This file covers 13 crystals that contain phosphorus. Their Debye temperature, maximum zone-centre phonon frequency without LO shift, estimated Vickers hardness and elastic constant C33 are results of calculations with PBEsol in the unnamed code, not measured values.

| crystal | structure | elastic Debye temperature (K) | max. phonon at Γ, no LO shift (cm⁻¹) | estimated Vickers hardness (GPa) | C33 (GPa) |
|---|---|---|---|---|---|
| GaIn2Sb2P | I-4m2 | 238.40 | 284.33 | 4 | 77.08 |
| In2AsP | I-42d | 263.38 | 316.34 | 4 | 86.23 |
| GaIn3Sb2P2 | R3m | 246.02 | 334.87 | 4 | 107.10 |
| AlIn4As2P3 | R3m | 290.62 | 424.05 | 5 | 123.53 |
| Al5Sb3P2 | R3m | 340.68 | 430.52 | 5 | 125.69 |
| Ga2In3As3P2 | R3m | 287.75 | 327.26 | 5 | 126.93 |
| Al2Ga4Sb3P3 | P3m1 | 322.25 | 423.25 | 5 | 144.15 |
| Al5SbAsP3 | R3m | 417.54 | 443.38 | 6 | 147.43 |
| Al4GaAsP4 | R3m | 469.16 | 465.64 | 7 | 162.48 |
| Al4GaP5 | R3m | 505.16 | 470.18 | 7 | 167.75 |
| AlGa4P5 | R3m | 447.08 | 450.06 | 8 | 172.94 |
| AlGa4InP6 | R3 | 407.90 | 436.24 | 7 | 173.87 |
| Ga3AsPN | P3m1 | 374.69 | 564.65 | 7 | 197.00 |

Within the table, the maximum zone-centre phonon frequency without LO shift is highest for Ga3AsPN, at 564.65 cm⁻¹, and lowest for GaIn2Sb2P, at 284.33 cm⁻¹. The maximum zone-centre phonon frequency without LO shift and the Debye temperature broadly increase together: where the maximum zone-centre phonon frequency without LO shift is higher, the Debye temperature is usually higher.

One case that departs from this is Ga3AsPN, whose maximum zone-centre phonon frequency without LO shift of 564.65 cm⁻¹ exceeds the 450.06 cm⁻¹ of AlGa4P5, while its Debye temperature of 374.69 K is lower than the 447.08 K of AlGa4P5. Averaged over the 6 crystals that contain indium, the maximum zone-centre phonon frequency without LO shift is 353.85 cm⁻¹, while the remaining crystals average 463.95 cm⁻¹.